Below are 7 point defects in crystals that contain gallium with their outward shift of the neighbours, gap between filled and empty levels and maximum shift of a host atom. All values come from r2SCAN+D3(BJ)-ATM calculations run in the unnamed code.

```
crystal	crystal structure	defect	mean outward shift of neighbours (Å)	gap between filled and empty levels (eV)	max. shift of a host atom (Å)
Al3GaO6	Cm	O vacancy (site 2 of 6), cell of 39 atoms	-0.1	3.61	0.147
ScGaCu2O4	P-3m1	Ga-on-Sc antisite, cell of 32 atoms	-0.1	1.37	0.081
Ga4In2SeS5	–	S vacancy (site 1 of 5), sheet, cell of 35 atoms	-0.2	1.00	0.383
AlGaInSb3	Imm2	In-on-Ga antisite, cell of 30 atoms	0.1	0.77	0.146
GaIn3Sb4	I-42m	Ga vacancy, cell of 39 atoms	-0.3	0.00	0.334
GaAlN2	P-4m2	N vacancy (next to 2 Al and 2 Ga), cell of 31 atoms	0.0	0.00	0.073
Al3Ga3Sb5As	Cm	Al vacancy (site 3 of 3), cell of 23 atoms	-0.3	0.00	0.324
```

Crystals with a larger maximum shift of a host atom mostly have a smaller outward shift of the neighbours. Compare the S vacancy in Ga4In2SeS5 and the Al vacancy in Al3Ga3Sb5As: the maximum shift of a host atom of the S vacancy in Ga4In2SeS5 is larger (0.383 Å against 0.324 Å), while its outward shift of the neighbours of -0.2 Å is larger than the -0.3 Å of the Al vacancy in Al3Ga3Sb5As. The O vacancy in Al3GaO6 and the In-on-Ga antisite in AlGaInSb3 are almost equal in maximum shift of a host atom, 0.147 Å and 0.146 Å, while the outward shift of the neighbours is -0.1 Å for the O vacancy in Al3GaO6 and 0.1 Å for the In-on-Ga antisite in AlGaInSb3.